The minimum direct gaps of crystals of space group I-4m2

For 15 crystals of space group I-4m2 we have calculated the minimum direct gaps with LDA, using Quantum ESPRESSO, and the results are collected in the following table. All crystal structures were first relaxed with a different method, namely r2SCAN, and then used in these calculations. Unlike the other columns, the mean atomic mass is not calculated but follows from the formula alone.

```
crystal	mean atomic mass (u)	minimum direct gap (eV)
KAlF4	23.7	6.33
Al2InSb3	89.0	0.53
Y2H2C	38.4	1.24
Hf2SiGeO8	48.8	4.85
KScAg4O4	58.0	1.07
Al2BSb3	71.7	0.15
Sc3Ge2N3O4	32.2	2.09
Al2GaSb3	81.5	0.56
LiLaV2O7	32.7	0.48
ScTaSiGeO8	37.9	4.05
KGaF4	30.8	5.08
KScF4	26.7	5.72
Sc2AlInN4	36.0	1.50
Ti2SiGeO8	27.0	2.74
Zr2SiGeO8	34.3	4.84
```

Of all the crystals in the table, KAlF4 has the largest minimum direct gap, 6.33 eV, and Al2BSb3 the smallest, 0.15 eV. As a broad tendency, the crystals with the higher mean atomic mass are those with the smaller minimum direct gap, but the tendency admits exceptions.

Hf2SiGeO8 is an exception: its mean atomic mass is higher than that of LiLaV2O7 (48.8 u against 32.7 u), yet its minimum direct gap is larger, 4.85 eV against 0.48 eV. Consider the series Ti2SiGeO8 2.74 eV, Zr2SiGeO8 4.84 eV, Hf2SiGeO8 4.85 eV. One element is replaced by the next one down its group, and each time the minimum direct gap increases. Y2H2C and ScTaSiGeO8 have nearly the same mean atomic mass, 38.4 u and 37.9 u, but clearly different minimum direct gap: 1.24 eV for Y2H2C and 4.05 eV for ScTaSiGeO8.